Listed below are the shear modulus, elastic constant C44 and Poisson's ratio of 14 crystals that contain barium, as obtained from calculations at the PET-OMAD-S level with UPET.

| crystal | structure | shear modulus (GPa) | C44 (GPa) | Poisson's ratio |
|---|---|---|---|---|
| BaSrZr2O6 | P4/mmm | 89.2 | 72 | 0.26 |
| BaMg2Sb2 | P-3m1 | 23.8 | 28 | 0.24 |
| BaNa2 | P6_3/mmc | 1.6 | 1 | 0.39 |
| BaGeF6 | R-3m | 25.0 | 18 | 0.30 |
| Ba3In2Cl2O5 | I4/mmm | 31.7 | 24 | 0.30 |
| BaBi3 | Cu3Au type | 20.5 | 27 | 0.30 |
| Ba2AsCl | R-3m | 15.7 | 18 | 0.25 |
| BaF2 | fluorite | 22.2 | 23 | 0.34 |
| BaPdTe | I4_1md | 22.8 | 20 | 0.32 |
| BaMgGa3 | I-4m2 | 26.9 | 36 | 0.24 |
| BaTaS3 | P6_3/mmc | 15.5 | 5 | 0.36 |
| BaGe2 | CdI2 type | 28.2 | 42 | 0.24 |
| BaB6 | Pm-3m | 147.7 | 130 | 0.12 |
| BaGa3Pt | I4mm | 26.6 | 32 | 0.32 |

Among the crystals in the table, BaB6 has the highest shear modulus, at 147.7 GPa, and BaNa2 has the lowest shear modulus, at 1.6 GPa. A positive relation between shear modulus and elastic constant C44 is apparent. Crystals whose shear modulus is higher generally have a higher elastic constant C44, though not in every case. BaGeF6 and BaBi3 go against this tendency. BaGeF6 has the higher shear modulus of the two (25.0 GPa against 20.5 GPa). Yet its elastic constant C44 is lower: 18 GPa against 27 GPa.